We begin with a table of 9 crystals that contain platinum. It shows the elastic constant C44 and formation energy of each crystal, calculated in MACE 0.3.16 with MACE-MPA-0.

```
crystal              C44 (GPa)  formation energy (eV/atom)
FeCoPt2 (Heusler)       122.76                       -0.01
FeCo3Pt4 (P-4m2)        115.67                       -0.10
MnFeCoPt (P4mm)         116.96                       -0.12
Fe2Pd3Pt3 (P4mm)        116.10                       -0.16
MnNiPtGe (F-43m)         27.83                       -0.25
Pt4TeS7 (R3m)            21.06                       -0.34
ScGaAgPt (F-43m)         20.59                       -0.56
Zr3Al3Cu2Pt (P-62m)      74.62                       -0.65
CaMgPt6O8 (Pm-3)         24.66                       -1.08
```

The elastic constant C44 ranges from 20.59 GPa for ScGaAgPt to 122.76 GPa for FeCoPt2. There is a general tendency for the formation energy to be higher where the elastic constant C44 is higher. The tendency does not hold for every pair. Compare Zr3Al3Cu2Pt and Pt4TeS7: Zr3Al3Cu2Pt has the higher elastic constant C44 (74.62 GPa against 21.06 GPa), while its formation energy is lower (-0.65 eV/atom against -0.34 eV/atom). CaMgPt6O8 and ScGaAgPt likewise do not follow the pattern. Of the two, CaMgPt6O8 has the higher elastic constant C44 (24.66 GPa, compared with 20.59 GPa for ScGaAgPt). Its formation energy, however, is lower, with -1.08 eV/atom for CaMgPt6O8 and -0.56 eV/atom for ScGaAgPt. The 4 crystals that contain iron have a mean elastic constant C44 of 117.87 GPa, while the others have a mean of 33.75 GPa.